For 12 crystals that contain arsenic, the table gives the minimum direct gap and effective hole mass, all calculated in GPAW at the PBE level. For the structures, we relied on a prior relaxation with PBEsol.

```
crystal      structure  minimum direct gap (eV)  hole mass (mₑ)
In4AsP3           Amm2                    0.360           0.087
Al3Ga2InAs6         Cm                    0.903           0.138
Al5As4P            I-4                    1.885           0.264
Al3InSb2As2       Pmm2                    0.450           0.137
Tl3AsS3            R3m                    0.770           0.382
Ca4As2O         I4/mmm                    1.408           0.341
AlGa2As2P        I-4m2                    1.392           0.181
AlIn2AsP2        I-4m2                    0.938           0.170
ZnSiAs2          I-42d                    1.173           0.153
AlGaInAs3           Cm                    0.622           0.108
AlGaInAs3         Imm2                    0.551           0.099
Al2In3SbAs4         Cm                    0.337           0.077
```

In most cases, the crystals with a larger minimum direct gap also show a larger effective hole mass. AlGa2As2P doesn't follow this tendency: its minimum direct gap is larger than that of Tl3AsS3 (1.392 eV against 0.770 eV), yet its effective hole mass is smaller (0.181 mₑ against 0.382 mₑ). The mean effective hole mass is 0.117 mₑ across the 7 crystals that contain indium, compared with 0.264 mₑ across the others. At 0.382 mₑ, the effective hole mass of Tl3AsS3 is the largest effective hole mass here. The smallest effective hole mass is that of Al2In3SbAs4, at 0.077 mₑ. Compare Ca4As2O and AlGa2As2P: almost the same minimum direct gap, at 1.408 eV and 1.392 eV, but an effective hole mass of 0.341 mₑ against 0.181 mₑ.